Table: formation energy and band gap of crystals of 5 elements

The table below lists 14 crystals of 5 elements with their formation energy and band gap. All values were calculated with PBE in SIESTA.

| crystal | structure | formation energy (eV/atom) | band gap (eV) |
|---|---|---|---|
| KSrLaWO6 | F-43m | -2.68 | 2.44 |
| BaZrSnPbO6 | F-43m | -2.46 | 2.95 |
| BaYCuAgO5 | P4mm | -1.83 | 0.00 |
| ZnCdSiGeO6 | R3 | -1.64 | 1.52 |
| Na12I2BrClO4 | I4/mmm | -1.46 | 2.05 |
| Na2LiC3N3O3 | Cm | -0.97 | 4.56 |
| Li4Cd2GeSnS8 | Pm | -0.89 | 2.01 |
| Mg4SiGe2SnN8 | P1 | -0.73 | 2.31 |
| ZrHfTi4V2Si8 | Cmmm | -0.44 | 0.00 |
| CoNiIrRuSi8 | P2/m | -0.36 | 0.00 |
| MgSi2Ge2Sn3N8 | P1 | -0.32 | 1.09 |
| Li2Ag2Sn2Sb3As | Fmm2 | -0.13 | 0.00 |
| Cu2As2TeSe2S3 | Cm | 0.02 | 0.00 |
| Ag2As2TeSe2S3 | Cm | 0.02 | 0.00 |

The band gap and the formation energy tend to move in opposite directions: where the band gap is larger, the formation energy is usually lower. This does not hold for Mg4SiGe2SnN8 and BaYCuAgO5. The band gap of Mg4SiGe2SnN8 is larger (2.31 eV against 0.00 eV), but its formation energy of -0.73 eV/atom is higher than the -1.83 eV/atom of BaYCuAgO5. Splitting the table helps here: the 3 crystals that contain arsenic have an average band gap of 0.00 eV, the other crystals one of 1.72 eV. With PBE, calculated band gaps tend to come out smaller than measured ones.